Crystals of space group Pa-3: volume per atom, shear modulus and transverse speed of sound

This table holds calculated volume per atom, shear modulus and transverse speed of sound for 13 crystals of space group Pa-3. The method was PET-OMat-S+D3(BJ), and the program was UPET 0.3.1.

| crystal | volume per atom (Å³) | shear modulus (GPa) | transverse speed of sound (km/s) |
|---|---|---|---|
| AlHO2 | 6.8 | 145.63 | 6.313 |
| SnO2 | 11.4 | 102.37 | 3.733 |
| ScHO2 | 8.8 | 84.17 | 4.794 |
| LuHO2 | 9.9 | 65.36 | 2.739 |
| InHO2 | 9.6 | 64.34 | 3.177 |
| GaAs | 21.0 | 39.17 | 2.617 |
| AlAs | 20.8 | 38.37 | 3.072 |
| TlHO2 | 10.8 | 34.52 | 1.948 |
| BeTe2 | 22.1 | 34.21 | 2.274 |
| MgTe2 | 28.4 | 25.82 | 2.176 |
| InAs | 25.8 | 24.87 | 2.019 |
| CaTe2 | 34.7 | 10.04 | 1.460 |
| SrTe2 | 39.8 | 4.22 | 0.940 |

At the ends of the shear modulus range stand SrTe2, with 4.22 GPa, and AlHO2, with 145.63 GPa. A higher shear modulus tends to go with a higher transverse speed of sound, though not without exceptions.

The tendency fails for TlHO2 and MgTe2: shear modulus 34.52 GPa against 25.82 GPa, transverse speed of sound 1.948 km/s against 2.176 km/s. The crystal with the higher shear modulus, TlHO2, has the lower transverse speed of sound. In the series AlAs 38.37 GPa, GaAs 39.17 GPa, InAs 24.87 GPa, one element moves down its group, and the shear modulus does not change in one direction. The 6 crystals that contain oxygen have a mean shear modulus of 82.73 GPa, the others one of 25.24 GPa.